The table lists the band gaps of 7 crystals that contain rhenium, calculated with vdW-DF-C09 in SIESTA. A relaxation with PBE precedes these calculations and supplies the crystal structures. We take the mean atomic mass from the formula, not from the calculations.

```
crystal    structure  band gap (eV)  mean atomic mass (u)
Rb2ReF6        P-3m1            1.5                    52
Ba2LiReO6      Fm-3m            1.8                    56
Ba2NaReO6      Fm-3m            1.9                    58
Ba2InReO6      Fm-3m            0.0                    67
Ba2TlReO6      Fm-3m            0.3                    76
CoReP           Pnma            0.0                    92
ReMoTe2S2       Imm2            0.0                   100
```

The table shows a tendency for the band gap to decrease as the mean atomic mass increases. The tendency does not hold between Ba2NaReO6 and Rb2ReF6: the mean atomic mass is 58 u for Ba2NaReO6 and 52 u for Rb2ReF6, but the band gap is 1.9 eV for Ba2NaReO6 and 1.5 eV for Rb2ReF6, so Ba2NaReO6 has the larger band gap.